## Crystals of the Cu3Au type that contain mercury: maximum zone-centre phonon frequency without LO shift, lattice parameter a, minimum optical phonon frequency and density

The table covers 7 crystals of the Cu3Au type that contain mercury. Their maximum zone-centre phonon frequency without LO shift, lattice parameter a, minimum optical phonon frequency and density were obtained from calculations with PBEsol in VASP 6.6.1.

| crystal | max. phonon at Γ, no LO shift (cm⁻¹) | a (Å) | min. optical phonon at Γ (cm⁻¹) | density (g/cm³) |
|---|---|---|---|---|
| HgPt3 | 176.1 | 4.01 | 101.13 | 20.28 |
| TaHg3 | 134.1 | 4.27 | 68.36 | 16.73 |
| NaHg3 | 154.7 | 4.53 | 41.79 | 11.15 |
| CuHg3 | 113.6 | 4.25 | 35.33 | 14.39 |
| LiHg3 | 194.2 | 4.36 | 40.13 | 12.20 |
| MgHg3 | 145.4 | 4.42 | 39.84 | 12.05 |
| AuHg3 | 101.0 | 4.35 | 37.03 | 16.07 |

- The density ranges from 11.15 g/cm³ for NaHg3 to 20.28 g/cm³ for HgPt3.
- Where the lattice parameter a is larger, the density is usually lower.
- Compare TaHg3 and CuHg3: lattice parameter a 4.27 Å and 4.25 Å, density 16.73 g/cm³ and 14.39 g/cm³. Despite the larger lattice parameter a, TaHg3 has the higher density.
- LiHg3 and AuHg3 are close in lattice parameter a, at 4.36 Å and 4.35 Å, yet their density differs markedly, 12.20 g/cm³ for LiHg3 and 16.07 g/cm³ for AuHg3.